Calculated mean nearest-neighbour distance and surface energy of films that contain titanium

UPET 0.3.1 was used with PET-MAD-S 1.6 to calculate the mean nearest-neighbour distance and surface energy of 15 films that contain titanium. The table gives the results.

```
crystal        crystal structure    film  mean nearest-neighbour distance (Å)  surface energy (J/m²)
TiAl(110)                 P4/mmm   6.0 Å                                 2.78                   1.93
TiPt(100)                   Pmma   6.9 Å                                 2.66                   1.91
TiMo(001)                 P2_1/m  20.2 Å                                 2.61                   2.65
TiRu2Si(110)             Heusler  18.9 Å                                 2.54                   2.73
ZrTiSi2(100)              P2_1/m  15.4 Å                                 2.54                   1.89
TiNbSi4(100)                Pmma   5.4 Å                                 2.48                   1.89
TiSiGe(110)                 F222   6.4 Å                                 2.47                   1.62
TiPdSi2(010)              P2_1/m   3.5 Å                                 2.46                   1.33
TiTaSi4(010)                Amm2   3.5 Å                                 2.44                   2.07
TiTa2C3(001)                Immm   9.4 Å                                 2.14                   3.87
HfTiN(100)                  Cmmm   6.9 Å                                 2.12                   2.24
Ti3CN2(100)                 C2/m  13.5 Å                                 2.06                   3.63
ZrTiN2(10-10)               R-3m   4.5 Å                                 1.99                   2.77
TiNbO4(100)                 Cmmm  13.4 Å                                 1.90                   0.66
ZrTiO4(010)             P2_12_12  10.3 Å                                 1.90                   1.28
```

Knowing the mean nearest-neighbour distance of a crystal in this table says little about its surface energy.